**Effective hole mass and effective electron mass across crystals that contain phosphorus**

The values in this table are effective hole mass and effective electron mass for 13 crystals that contain phosphorus, calculated in GPAW at the r2SCAN level. The atomic positions and cell shapes were taken from a prior PBE relaxation. The mean atomic mass column comes from the chemical formula alone, not from the calculations.

<table>
<tr><th>crystal</th><th>hole mass (mₑ)</th><th>mean atomic mass (u)</th><th>electron mass (mₑ)</th></tr>
<tr><td>AlGa2In3As4P2 (C222)</td><td>0.1</td><td>72.7</td><td>0.056</td></tr>
<tr><td>Al2GaIn3As4P2 (C2)</td><td>0.2</td><td>69.1</td><td>0.078</td></tr>
<tr><td>Ga3As2P (P3m1)</td><td>0.1</td><td>65.0</td><td>0.068</td></tr>
<tr><td>GaInP2 (P3m1)</td><td>0.2</td><td>61.6</td><td>0.092</td></tr>
<tr><td>Ga2AsP (Cm)</td><td>0.2</td><td>61.3</td><td>0.079</td></tr>
<tr><td>AlGa2As2P (I-4m2)</td><td>0.2</td><td>57.9</td><td>0.097</td></tr>
<tr><td>AlGa4P5 (I-4)</td><td>0.3</td><td>46.1</td><td>0.331</td></tr>
<tr><td>Al3As2P (P3m1)</td><td>0.3</td><td>43.6</td><td>0.327</td></tr>
<tr><td>InB2P3 (R3)</td><td>0.3</td><td>38.2</td><td>0.369</td></tr>
<tr><td>AlGa2B3P3N3 (P31m)</td><td>0.4</td><td>27.8</td><td>0.262</td></tr>
<tr><td>Al2GaB3P3N3 (P31m)</td><td>0.4</td><td>24.3</td><td>0.276</td></tr>
<tr><td>B2PN (P3m1)</td><td>0.3</td><td>16.7</td><td>0.408</td></tr>
<tr><td>B2PN (R3m)</td><td>0.3</td><td>16.7</td><td>0.401</td></tr>
</table>

The mean atomic mass and the effective electron mass broadly run in opposite directions here. A higher mean atomic mass usually means a smaller effective electron mass, though not in every case. AlGa4P5 goes against this. Its mean atomic mass is higher than that of AlGa2B3P3N3 (46.1 u against 27.8 u), yet its effective electron mass is larger (0.331 mₑ against 0.262 mₑ). InB2P3 and Al2GaB3P3N3 are another exception: InB2P3 has the higher mean atomic mass of the two (38.2 u against 24.3 u), yet its effective electron mass is larger, at 0.369 mₑ compared with 0.276 mₑ for Al2GaB3P3N3. The 9 crystals that contain gallium have a mean effective electron mass of 0.149 mₑ, while the rest average 0.376 mₑ. Some of these crystals exist only on paper, and calculations like these do not show whether all of them can be made.